Debye temperature and lattice parameter a of crystals of space group R3m that contain antimony

Each row gives one of 7 crystals of space group R3m that contain antimony. The columns hold the Debye temperature and lattice parameter a, as calculated with PBEsol in GPAW 26.7.0.

```
crystal     elastic Debye temperature (K)   a (Å)
GaBSbAs                            384.10  3.8426
InAlSb2                            232.62  4.4699
InBSbP                             351.20  3.8939
BiSb                               166.78  4.4285
ZnAlSbTe                           251.16  4.3209
AlInSbP                            285.44  4.2533
HfFe2MoSb2                         369.99  4.1893
```

Sorting by Debye temperature roughly sorts by lattice parameter a in the opposite direction. The match is not exact. InAlSb2 has a higher Debye temperature than BiSb, at 232.62 K against 166.78 K. Yet its lattice parameter a is larger, at 4.4699 Å against 4.4285 Å. The highest Debye temperature here is 384.10 K, for GaBSbAs. The lowest is 166.78 K, for BiSb.